## Band gap, formation energy, density and volume per atom across crystals of space group R3m that contain oxygen

Here 12 crystals of space group R3m that contain oxygen appear with their band gap, formation energy, density and volume per atom, each computed with PBE using the unnamed plane-wave code.

| crystal | band gap (eV) | formation energy (eV/atom) | density (g/cm³) | volume per atom (Å³) |
|---|---|---|---|---|
| KAgO | 0.000 | -0.4425 | 4.4 | 20.51 |
| K2Nb2Se3O3 | 0.000 | -1.4768 | 4.7 | 19.21 |
| In2CO | 0.000 | -0.0593 | 6.2 | 17.13 |
| Na2V2S3O3 | 0.000 | -1.3830 | 3.2 | 14.93 |
| ScInCdO4 | 1.237 | -2.0484 | 5.6 | 14.15 |
| Zn2In2CdO6 | 0.435 | -1.3365 | 6.1 | 13.98 |
| GaFeAs2O6 | 0.644 | -1.2738 | 4.6 | 13.40 |
| Zn2Ga2CdO6 | 0.394 | -1.4587 | 5.9 | 12.19 |
| CaMg2HgO4 | 1.222 | -2.0205 | 6.1 | 12.05 |
| Zn2Al2CdO6 | 0.754 | -1.9351 | 5.2 | 11.45 |
| ScAlMgO4 | 4.232 | -3.0789 | 3.4 | 11.04 |
| Al2O3 | 4.007 | -2.8911 | 3.6 | 9.31 |

The table shows a tendency for the volume per atom to decrease as the band gap increases. ScInCdO4 and Zn2Ga2CdO6 go against this tendency: ScInCdO4 has the larger band gap (1.237 eV against 0.394 eV), yet its volume per atom is larger (14.15 Å³ against 12.19 Å³). The volume per atom peaks at 20.51 Å³ for KAgO and bottoms out at 9.31 Å³ for Al2O3.